Calculated values: mean nearest-neighbour distance and formation energy of crystals of space group Pm

This table covers 11 crystals of space group Pm. Their mean nearest-neighbour distance and formation energy were obtained from calculations with LDA in VASP. The column for mean atomic mass reflects only the formula of each crystal, not any calculated property.

```
crystal          mean atomic mass (u)  mean nearest-neighbour distance (Å)  formation energy (eV/atom)
Al2Ga2In4Sb3As5                    87                               2.5413                       −0.17
AlInSbP                            74                               2.5017                       −0.19
AlGaSbAs                           73                               2.4900                       −0.22
Ni4AgAuSn4                        101                               2.5473                       −0.24
CoNiSiGe                           55                               2.2655                       −0.51
ZrTiSiGe                           60                               2.5587                       −0.84
HfTi3Si4                           54                               2.4742                       −0.86
Si5PbN8                            33                               1.7559                       −0.95
CdCuSn2O4                          60                               2.0225                       −1.19
Hf2SiN4                            63                               1.8708                       −1.52
YSc6InN8                           37                               2.2029                       −1.97
```

On the whole, the formation energy increases with the mean nearest-neighbour distance, though the trend admits exceptions. Take ZrTiSiGe and AlInSbP. The mean nearest-neighbour distance of ZrTiSiGe is larger, 2.5587 Å against 2.5017 Å, but its formation energy, −0.84 eV/atom, is lower than that of AlInSbP, −0.19 eV/atom. The 3 crystals that contain nitrogen have a mean formation energy of −1.48 eV/atom. For the others, the mean is −0.53 eV/atom. The formation energy is highest for Al2Ga2In4Sb3As5, with −0.17 eV/atom, and lowest for YSc6InN8, with −1.97 eV/atom. Whether all of these crystals can be prepared is not shown by such calculations, and several exist only in theory.